**Computed values for crystals that contain chromium: mean nearest-neighbour distance and maximum atomic spin moment**

This table collects the calculated mean nearest-neighbour distance and maximum atomic spin moment of 7 crystals that contain chromium. All values come from LDA calculations carried out in CP2K.

```
crystal	structure	mean nearest-neighbour distance (Å)	max. spin moment of an atom (μB)
CrS2	Fd-3m	2.300	2.4
Cr2SbIBr2	Pmm2	2.552	3.7
CrSnTe3	R-3	2.722	3.4
CrBrO	Pmmn	2.105	3.0
CrO2	P4_2/mnm	1.863	1.8
TiCrO3	R3c	1.943	2.3
CrGeTe3	R-3	2.567	3.4
```

Where the mean nearest-neighbour distance is larger, the maximum atomic spin moment is generally larger too. CrSnTe3 is an exception: its mean nearest-neighbour distance is larger than that of Cr2SbIBr2 (2.722 Å against 2.552 Å), yet its maximum atomic spin moment is smaller (3.4 μB against 3.7 μB). Of the crystals listed, Cr2SbIBr2 has the largest maximum atomic spin moment (3.7 μB) and CrO2 the smallest maximum atomic spin moment (1.8 μB).